The formation energy and volume per atom of 6 crystals of space group P2/m, calculated at the PBE level with the unnamed code, are listed in the table. Unlike the other quantities, the mean atomic mass is fixed by the chemical formula and requires no calculation.

```json
[
  {"crystal": "TaNbC", "formation energy (eV/atom)": -0.60, "volume per atom (Å³)": 14.07, "mean atomic mass (u)": 95},
  {"crystal": "Pb4TeSeSO", "formation energy (eV/atom)": -0.50, "volume per atom (Å³)": 28.16, "mean atomic mass (u)": 135},
  {"crystal": "Ti3VO8", "formation energy (eV/atom)": -2.83, "volume per atom (Å³)": 10.52, "mean atomic mass (u)": 27},
  {"crystal": "Mg3CuO4", "formation energy (eV/atom)": -2.10, "volume per atom (Å³)": 9.62, "mean atomic mass (u)": 25},
  {"crystal": "TiTaAl8", "formation energy (eV/atom)": -0.08, "volume per atom (Å³)": 16.84, "mean atomic mass (u)": 44},
  {"crystal": "Zr2HfN3", "formation energy (eV/atom)": -1.71, "volume per atom (Å³)": 12.01, "mean atomic mass (u)": 67}
]
```

- Among the crystals listed, Pb4TeSeSO exhibits the largest volume per atom, at 28.16 Å³, while Mg3CuO4 exhibits the smallest, at 9.62 Å³.
- Crystals with a larger volume per atom tend to show a higher formation energy as well.
- This tendency is not followed by Pb4TeSeSO and TiTaAl8. Although the volume per atom of Pb4TeSeSO is larger (28.16 Å³ against 16.84 Å³), its formation energy of −0.50 eV/atom is lower than the −0.08 eV/atom of TiTaAl8.